**Results for crystals that contain oxygen: minimum direct gap and effective electron mass**

Below are the minimum direct gap and effective electron mass for 14 crystals that contain oxygen. I obtained every value from WC calculations run in GPAW. The starting point was a set of structures relaxed earlier with PBE.

| crystal | structure | minimum direct gap (eV) | electron mass (mₑ) |
|---|---|---|---|
| AlInO3 | R32 | 2.5 | 0.25 |
| SrTiO3 | R3m | 2.6 | 0.80 |
| Cs3NbO8 | I-42m | 3.0 | 1.89 |
| BiVO4 | I4_1/amd | 2.6 | 1.18 |
| In2SiGeO7 | Cm | 2.1 | 0.27 |
| CsLiTa2O6 | Amm2 | 3.1 | 0.60 |
| Sc2GaInCd2O8 | C2/m | 1.8 | 0.25 |
| HfAl2SnO6 | P4/mmm | 2.2 | 0.47 |
| LiBiO2 | P6_3/mmc | 2.2 | 0.40 |
| LiTaNbAgO6 | C2 | 2.6 | 1.14 |
| MgZnCdO3 | P3m1 | 0.9 | 0.19 |
| BiSbO4 | Cmmm | 1.8 | 0.37 |
| LaYAl2O6 | I-42m | 3.6 | 0.65 |
| HfIn2GeO7 | Cm | 2.3 | 0.35 |

I find the largest effective electron mass for Cs3NbO8, at 1.89 mₑ, and the smallest effective electron mass for MgZnCdO3, at 0.19 mₑ. As far as I can see, the minimum direct gap tends to follow the effective electron mass: where the effective electron mass is larger, the minimum direct gap is usually larger too. The trend fails for BiSbO4 and AlInO3. BiSbO4 leads in effective electron mass, 0.37 mₑ to 0.25 mₑ, and yet its minimum direct gap of 1.8 eV is smaller than the 2.5 eV of AlInO3.

Whether all of these crystals can actually be made is not shown by calculations like these, and some of them exist only on paper.